Computed change in volume per atom and distance to the site's neighbours of point defects in crystals that contain selenium

The table below lists change in volume per atom and distance to the site's neighbours for 13 point defects in crystals that contain selenium, all calculated with PBE+D3(BJ) in VASP 6.6.1.

<table>
<tr><th>crystal</th><th>crystal structure</th><th>defect</th><th>change in volume (%)</th><th>mean distance to neighbours (Å)</th></tr>
<tr><td>Zr2HfSeS5</td><td>P3m1</td><td>Br-doped, cell of 36 atoms</td><td>-0.05</td><td>2.78</td></tr>
<tr><td>Sn4Se5S3</td><td>Pm</td><td>As-doped, cell of 24 atoms</td><td>-2.21</td><td>2.75</td></tr>
<tr><td>Ga2In2Se3S</td><td>P3m1</td><td>Sn-doped, cell of 32 atoms</td><td>0.80</td><td>2.67</td></tr>
<tr><td>Ga4TeSe3</td><td>P3m1</td><td>Br-doped, cell of 32 atoms</td><td>-0.75</td><td>2.67</td></tr>
<tr><td>ZrSnSe4</td><td>P2/m</td><td>P-doped, cell of 24 atoms</td><td>-1.03</td><td>2.61</td></tr>
<tr><td>TiSnSeS3</td><td>P3m1</td><td>As-doped, cell of 24 atoms</td><td>-1.35</td><td>2.59</td></tr>
<tr><td>Ti2Se3S</td><td>P3m1</td><td>W-doped, cell of 24 atoms</td><td>-1.20</td><td>2.54</td></tr>
<tr><td>ZrTiSe2S2</td><td>P-3m1</td><td>25% P</td><td>-2.75</td><td>2.47</td></tr>
<tr><td>TaSe2</td><td>CdI2 type</td><td>12.5% P, −3% biaxial strain in the (0001) plane</td><td>-1.97</td><td>2.46</td></tr>
<tr><td>Ga3InSe4</td><td>Cm</td><td>16.7% Si</td><td>-0.95</td><td>2.45</td></tr>
<tr><td>HfTi4Se7S3</td><td>P3m1</td><td>11.1% P</td><td>-0.37</td><td>2.42</td></tr>
<tr><td>WMoSe4</td><td>P-6m2</td><td>S-doped, cell of 24 atoms</td><td>-0.72</td><td>2.40</td></tr>
<tr><td>WMo2SeS5</td><td>P3m1</td><td>V-doped, cell of 36 atoms</td><td>-1.17</td><td>2.36</td></tr>
</table>

In this table, the change in volume per atom and the distance to the site's neighbours show no clear relation to each other. If we split the table, the 3 crystals that contain tin average 2.65 Å in distance to the site's neighbours, the remaining ones 2.52 Å. The largest distance to the site's neighbours in the table belongs to Br-doped Zr2HfSeS5 (2.78 Å), the smallest to V-doped WMo2SeS5 (2.36 Å).